# Computed energy above the bulk, band gap and layer spacing of selected sheets that contain hafnium

The table below gives the energy above the bulk, band gap and layer spacing of 10 sheets that contain hafnium, calculated with rev-vdW-DF2 in Quantum ESPRESSO.

```
crystal,form,energy above the bulk (J/m²),band gap (eV),layer spacing (Å)
HfTe2,3 layers,0.368,0.00,6.735
HfTeSe,2 layers,0.319,0.00,6.723
ZrHfTe2Se2,2 layers,0.338,0.00,6.554
HfWSe4,2 layers,0.380,0.00,6.448
HfS2,4 layers,0.301,0.39,6.198
ZrHf2Se5S,2 layers,0.321,0.52,6.158
ZrHfSe3S,3 layers,0.329,0.41,6.138
ZrHf4S10,2 layers,0.353,1.08,5.849
ZrHfS4,2 layers,0.341,1.04,5.844
Hf3TiS8,2 layers,0.346,0.71,5.817
```

- Among these crystals, HfTe2 has the largest layer spacing (6.735 Å) and Hf3TiS8 the smallest (5.817 Å).
- On the whole, the band gap and the layer spacing move in opposite directions: a larger band gap mostly goes with a smaller layer spacing.
- Compare ZrHf4S10 with Hf3TiS8: the band gap is 1.08 eV for ZrHf4S10 and 0.71 eV for Hf3TiS8, so ZrHf4S10 has the larger band gap. Its layer spacing, however, is larger, 5.849 Å against 5.817 Å.
- The mean layer spacing is 6.001 Å among the 6 crystals that contain sulfur and 6.615 Å among those that do not.